Table of density and mean nearest-neighbour distance for crystals that contain indium

Density and mean nearest-neighbour distance, calculated with PET-OMat-S in UPET 0.3.1, for 17 crystals that contain indium. Values are below. Not computed: mean atomic mass. It is fixed by the formula.

```json
[
  {"crystal": "In2Ni6CuAu3 (Pmm2)", "density (g/cm³)": 10.606, "mean nearest-neighbour distance (Å)": 2.52, "mean atomic mass (u)": 103.0},
  {"crystal": "In2CuAgAu (P3m1)", "density (g/cm³)": 9.836, "mean nearest-neighbour distance (Å)": 2.73, "mean atomic mass (u)": 119.6},
  {"crystal": "LaInCu2 (Heusler)", "density (g/cm³)": 7.805, "mean nearest-neighbour distance (Å)": 2.97, "mean atomic mass (u)": 95.2},
  {"crystal": "InCu6AuS4 (R-3)", "density (g/cm³)": 6.778, "mean nearest-neighbour distance (Å)": 2.44, "mean atomic mass (u)": 68.4},
  {"crystal": "AlGa2InO6 (R3)", "density (g/cm³)": 6.010, "mean nearest-neighbour distance (Å)": 1.95, "mean atomic mass (u)": 37.7},
  {"crystal": "Sc2GaInN4 (Pmm2)", "density (g/cm³)": 5.952, "mean nearest-neighbour distance (Å)": 2.22, "mean atomic mass (u)": 41.3},
  {"crystal": "Al2In3N5 (I-4m2)", "density (g/cm³)": 5.685, "mean nearest-neighbour distance (Å)": 2.05, "mean atomic mass (u)": 46.8},
  {"crystal": "InMo6S8 (R-3)", "density (g/cm³)": 5.548, "mean nearest-neighbour distance (Å)": 2.43, "mean atomic mass (u)": 63.1},
  {"crystal": "Al2InBiAs2 (P3m1)", "density (g/cm³)": 5.176, "mean nearest-neighbour distance (Å)": 2.59, "mean atomic mass (u)": 87.9},
  {"crystal": "Ba4Y2ScInSe10 (Cm)", "density (g/cm³)": 5.009, "mean nearest-neighbour distance (Å)": 2.82, "mean atomic mass (u)": 93.1},
  {"crystal": "AlIn4As4P (Cm)", "density (g/cm³)": 4.894, "mean nearest-neighbour distance (Å)": 2.59, "mean atomic mass (u)": 81.7},
  {"crystal": "GaIn3As2P2 (R3m)", "density (g/cm³)": 4.890, "mean nearest-neighbour distance (Å)": 2.53, "mean atomic mass (u)": 78.2},
  {"crystal": "AlGa4InAs6 (P3m1)", "density (g/cm³)": 4.872, "mean nearest-neighbour distance (Å)": 2.51, "mean atomic mass (u)": 72.5},
  {"crystal": "InAgS2 (P3m1)", "density (g/cm³)": 4.664, "mean nearest-neighbour distance (Å)": 2.49, "mean atomic mass (u)": 71.7},
  {"crystal": "InPO4 (Pnma)", "density (g/cm³)": 4.489, "mean nearest-neighbour distance (Å)": 1.64, "mean atomic mass (u)": 35.0},
  {"crystal": "Al2Ga2InP5 (Imm2)", "density (g/cm³)": 3.513, "mean nearest-neighbour distance (Å)": 2.41, "mean atomic mass (u)": 46.3},
  {"crystal": "Mg2InAgS4 (I-42m)", "density (g/cm³)": 3.442, "mean nearest-neighbour distance (Å)": 2.49, "mean atomic mass (u)": 49.9}
]
```

Largest value of mean nearest-neighbour distance is for LaInCu2 (2.97 Å). Smallest is for InPO4 (1.64 Å). Sorting by mean atomic mass roughly sorts by mean nearest-neighbour distance too. A higher mean atomic mass mostly goes with a larger mean nearest-neighbour distance. In2Ni6CuAu3 and Al2InBiAs2 go against this. Mean atomic mass: 103.0 u for In2Ni6CuAu3, 87.9 u for Al2InBiAs2. Mean nearest-neighbour distance: 2.52 Å for In2Ni6CuAu3, 2.59 Å for Al2InBiAs2. So In2Ni6CuAu3 has the higher mean atomic mass but the smaller mean nearest-neighbour distance.